Formation energy and minimum direct gap of crystals of space group Pmm2

This table holds calculated values of the formation energy and minimum direct gap for 14 crystals of space group Pmm2. All calculations used PBEsol and were run in VASP.

```
crystal      formation energy (eV/atom)  minimum direct gap (eV)
Ca2HfSnO6                        −2.815                     3.22
BC2N                             −0.262                     1.76
BaTiSO2                          −2.584                     1.43
AlGaIn2P4                        −0.327                     1.29
LaTaSn2O6                        −2.287                     1.24
BaCaSn2O6                        −2.255                     1.16
RbLaSeO                          −1.991                     1.10
ZnBeCd2Se4                       −0.602                     1.08
Zn8Te7Se                         −0.424                     1.00
Al5InSb2As4                      −0.268                     0.57
Si3Ge5                            0.012                     0.53
Al2GaInSb4                       −0.095                     0.49
Si7Ge5                            0.016                     0.39
In3AsP2                          −0.194                     0.20
```

The formation energy ranges from −2.815 eV/atom for Ca2HfSnO6 to 0.016 eV/atom for Si7Ge5. As a rule, the minimum direct gap tends to be smaller where the formation energy is higher. Compare BC2N and RbLaSeO: BC2N has a higher formation energy, −0.262 eV/atom against −1.991 eV/atom, and still its minimum direct gap of 1.76 eV is larger than the 1.10 eV of RbLaSeO. The calculations do not establish that all of these crystals can be made, and a few of them exist only on paper.